The table summarizes the band gap, longitudinal speed of sound, Poisson's ratio and transverse speed of sound computed for 17 crystals that contain caesium, using the PBEsol method as implemented in VASP.

```
crystal             band gap (eV)  longitudinal speed of sound (km/s)  Poisson's ratio  transverse speed of sound (km/s)
CsK3Au4 (Im-3m)              0.00                                 2.1           0.2745                               1.2
CsRbCd2Br6 (Fm-3m)           0.69                                 3.2           0.3075                               1.7
CsRbTeSe4 (Cm)               0.79                                 2.5           0.2669                               1.4
CsPbI3 (P4/mbm)              1.32                                 2.3           0.3359                               1.1
Cs2SnBr5Cl (I4mm)            1.35                                 2.1           0.2639                               1.2
CsAgO (Cmcm)                 1.43                                 2.4           0.4104                               0.9
CsPbBrCl2 (P4/mmm)           1.52                                 2.9           0.3237                               1.5
CsRb3Pd2C4 (Cm)              1.55                                 3.6           0.3185                               1.9
Cs2SnBrCl5 (I4mm)            2.19                                 2.3           0.2648                               1.3
Cs2LiGaH4F2 (C2/m)           2.31                                 3.2           0.2590                               1.8
CsKSnCl6 (F-43m)             2.49                                 2.6           0.2761                               1.4
Cs3LiBr4 (Pm-3m)             3.47                                 2.5           0.3046                               1.3
CsK3I4 (Pm-3m)               3.66                                 2.4           0.2954                               1.3
CsKI2 (P4/mmm)               3.68                                 2.2           0.3015                               1.2
CsRbBr2 (P4/mmm)             4.09                                 2.4           0.2971                               1.3
Cs4Br3Cl (Im-3m)             4.54                                 2.6           0.2509                               1.5
Cs3RbF4 (Pm-3m)              5.24                                 3.0           0.3095                               1.6
```

The largest band gap is found for Cs3RbF4 (5.24 eV), the smallest for CsK3Au4 (0.00 eV). Within this table, the band gap shows no systematic dependence on the transverse speed of sound.